Calculated ionisation energy, band gap and electron affinity of films with (11-20) faces

Calculations with HISS in the unnamed plane-wave code supply the ionisation energy, band gap and electron affinity of 7 films with (11-20) faces, and these values make up the table below. It should be mentioned that the crystal structures had been relaxed with HSE06 before these values were calculated.

```json
[
  {"crystal": "RbGaSbH(11-20)", "crystal structure": "P3m1", "film": "6.5 Å", "ionisation energy (eV)": 4.2, "band gap (eV)": 1.8, "electron affinity (eV)": 2.47},
  {"crystal": "ZnSiO3(11-20)", "crystal structure": "R-3", "film": "4.8 Å", "ionisation energy (eV)": 8.6, "band gap (eV)": 5.6, "electron affinity (eV)": 3.08},
  {"crystal": "ZnAlPS(11-20)", "crystal structure": "R3m", "film": "13.4 Å", "ionisation energy (eV)": 6.6, "band gap (eV)": 2.9, "electron affinity (eV)": 3.71},
  {"crystal": "Al2Ga3SbP4(11-20)", "crystal structure": "R3m", "film": "7.9 Å", "ionisation energy (eV)": 5.7, "band gap (eV)": 1.7, "electron affinity (eV)": 3.98},
  {"crystal": "Y2ZnNiO6(11-20)", "crystal structure": "R-3", "film": "8.1 Å", "ionisation energy (eV)": 7.9, "band gap (eV)": 2.5, "electron affinity (eV)": 5.43},
  {"crystal": "Mg2CdHgTe4(11-20)", "crystal structure": "P3m1", "film": "11.4 Å", "ionisation energy (eV)": 6.0, "band gap (eV)": 2.4, "electron affinity (eV)": 3.62},
  {"crystal": "InHgPSe(11-20)", "crystal structure": "R3m", "film": "12.6 Å", "ionisation energy (eV)": 6.0, "band gap (eV)": 1.7, "electron affinity (eV)": 4.36}
]
```

In most cases, the crystals whose ionisation energy is higher are also those whose band gap is larger. One exception is InHgPSe(11-20). Its ionisation energy of 6.0 eV exceeds the 4.2 eV of RbGaSbH(11-20), while its band gap, at 1.7 eV, is smaller than that of RbGaSbH(11-20), at 1.8 eV.